For 7 films with (010) faces, the table gives the electron affinity, band gap and ionisation energy. These are calculated values, obtained with HSE06@PBE in GPAW. Before these calculations, the structures were relaxed with a different method, PBEsol.

```
crystal         crystal structure                     film  electron affinity (eV)  band gap (eV)  ionisation energy (eV)
SnSiO4(010)                    Pc                   16.0 Å                   5.160          4.492                     9.7
TaInO4(010)                  P2/c                    5.8 Å                   3.822          4.569                     8.4
InAlN2(010)                     –  12 Å, In at the surface                   3.906          2.113                     6.0
AlBN2(010)                     Cm                    4.0 Å                   3.211          2.470                     5.7
Ga4SbAsP2(010)                 Cm                    4.0 Å                   3.425          2.197                     5.6
AlGa2As3(010)                  Cm                   12.1 Å                   3.849          1.542                     5.4
BaGa2As2(010)              P2_1/c                   19.7 Å                   2.413          1.422                     3.8
```

The electron affinity ranges from 2.413 eV for BaGa2As2(010) up to 5.160 eV for SnSiO4(010). Crystals with a higher ionisation energy mostly have a larger electron affinity as well. AlBN2(010) and AlGa2As3(010) go against the tendency. Although the ionisation energy of AlBN2(010) is higher (5.7 eV versus 5.4 eV), its electron affinity is smaller than that of AlGa2As3(010) (3.211 eV versus 3.849 eV). Splitting the table in two, we find a mean electron affinity of 3.229 eV for the 3 crystals that contain gallium and of 4.025 eV for the rest.